The table lists the maximum shift of a host atom and outward shift of the neighbours of 18 point defects in crystals that contain cobalt, calculated with PET-OMat-S in UPET.

| crystal | crystal structure | defect | max. shift of a host atom (Å) | mean outward shift of neighbours (Å) |
|---|---|---|---|---|
| CoCuSi4 | R-3m | Cu-on-Si antisite (10-fold site), cell of 24 atoms | 0.24 | -0.02 |
| Ta4Co2N | Fd-3m | Ta-on-Co antisite, cell of 28 atoms | 0.29 | 0.04 |
| Co2Pd | Immm | Co-on-Pd antisite, cell of 27 atoms | 0.09 | -0.06 |
| CoNiSi | half-Heusler | Si-on-Co antisite, cell of 24 atoms | 0.09 | -0.09 |
| MgCoO2 | Pmn2_1 | Co-on-Mg antisite, cell of 32 atoms | 0.03 | 0.01 |
| CoNiCu4 | R-3m | Cu-on-Ni antisite, cell of 24 atoms | 0.02 | 0.02 |
| CoAuSi2 | Pmn2_1 | Si-on-Au antisite, cell of 32 atoms | 0.50 | -0.13 |
| ZrCo2Si2 | Fmmm | Co vacancy, −1% biaxial strain in the (110) plane, cell of 24 atoms | 0.27 | -0.27 |
| CoPt3O6 | Cmmm | Pt vacancy (4-fold site), cell of 29 atoms | 0.25 | 0.01 |
| Co5Ni4 | I4/mmm | Co vacancy (next to 6 Co and 6 Ni), cell of 26 atoms | 0.02 | -0.01 |
| CoCuSn2 | P-3m1 | Cu-on-Co antisite, cell of 36 atoms | 0.09 | 0.06 |
| CoNiSi4 | P4/mmm | Ni-on-Co antisite, cell of 24 atoms | 0.02 | 0.02 |
| TiCo2 | cubic Laves | Co-on-Ti antisite, cell of 24 atoms | 0.18 | -0.05 |
| Al4CoNiRu2 | R-3m | Co-on-Ni antisite, cell of 32 atoms | 0.03 | -0.03 |
| In2Co3S2 | R-3m | In-on-Co antisite, cell of 28 atoms | 0.44 | 0.41 |
| NbCo2 | cubic Laves | Co-on-Nb antisite, cell of 24 atoms | 0.21 | -0.05 |
| Co3NiSi8 | R-3m | Co vacancy (site 2 of 2), cell of 35 atoms | 0.07 | -0.07 |
| Al2CoO4 | spinel | Co vacancy, cell of 27 atoms | 0.11 | 0.10 |

Range of the outward shift of the neighbours: from -0.27 Å for the Co vacancy in ZrCo2Si2 to 0.41 Å for the In-on-Co antisite in In2Co3S2. Sorting by outward shift of the neighbours gives no clear order in the maximum shift of a host atom.